We calculated the volume per atom, density of states near the Fermi level and lattice parameter c of 7 crystals of space group Pmn2_1 that contain nitrogen with PBE. The calculations were run in VASP. The results are in the table.

```
crystal  volume per atom (Å³)  DOS within 0.2 eV of the Fermi level (states/eV per atom)   c (Å)
ZrHfN                    15.8                                                       0.46  5.3076
ZrTiN                    14.3                                                       0.51  5.2014
HfTiN                    14.0                                                       0.47  5.1143
ZrRuN                    13.5                                                       0.57  5.0253
ZrVN                     13.2                                                       0.62  4.9145
TiNbN                    12.9                                                       0.41  4.8493
TiMoN                    12.1                                                       0.55  4.7192
```

Ranked by lattice parameter c, the crystals stand in the same order as ranked by volume per atom. This holds for all of them. Of all the crystals, ZrHfN has the largest lattice parameter c (5.3076 Å). TiMoN has the smallest lattice parameter c (4.7192 Å). The 4 crystals that contain zirconium have a mean lattice parameter c of 5.1122 Å. For the rest, the mean is 4.8943 Å. Densities from PBE are usually slightly too low. This is because its volumes are slightly larger than measured.